For each of 9 crystals of space group C2/m, the following table gives the formation energy and maximum atomic spin moment as calculated with PBEsol in VASP 6.6.1.

| crystal | formation energy (eV/atom) | max. spin moment of an atom (μB) |
|---|---|---|
| LaCoAs3 | -0.349 | 0.450 |
| Ca2LuRuO6 | -2.542 | 1.928 |
| FeCo2 | 0.041 | 2.464 |
| CrPtO2 | -1.392 | 2.564 |
| CuCrO2 | -1.470 | 2.661 |
| Mg2Mn3O8 | -2.135 | 2.752 |
| FeCo6Pt7 | -0.096 | 2.914 |
| MnCo2Ni3 | 0.005 | 3.029 |
| ZnFeO2 | -1.075 | 3.487 |

For these entries, knowing the formation energy does not allow the maximum atomic spin moment to be judged in any clear way.